Using SIESTA, we computed the ionisation energy and electron affinity of 9 films with (100) faces at the WC level. The results are listed in the table. The geometries underlying these results were relaxed with r2SCAN in a preceding step.

```
crystal          crystal structure    film  ionisation energy (eV)  electron affinity (eV)
Ga5As3P2(100)                 Imm2   3.9 Å                    5.29                     3.5
Sr2GaSbO6(100)                I4/m  11.0 Å                    5.84                     4.9
MgCd2S3(100)                Pmn2_1   4.1 Å                    6.30                     3.5
SrCu2O3(100)                  Cmmm   3.9 Å                    4.50                     4.5
AlIn2SbAs2(100)               Imm2   4.3 Å                    5.07                     3.6
GaIn4As5(100)                  I-4  14.2 Å                    4.52                     3.7
Cd6TeS5(100)                    C2   6.3 Å                    5.46                     3.8
CsAuBr3(100)                I4/mmm   7.6 Å                    6.38                     5.1
Mg4ZnO5(100)                  C2/m   4.3 Å                    4.13                     3.6
```

Within this set, the ionisation energy and the electron affinity show no clear relation to each other. A comparison of MgCd2S3(100) and CsAuBr3(100) reveals a clear difference in electron affinity (3.5 eV and 5.1 eV) despite nearly equal values of the ionisation energy (6.30 eV and 6.38 eV). The mean electron affinity is 3.6 eV among the 3 crystals that contain arsenic and 4.2 eV among the remaining ones.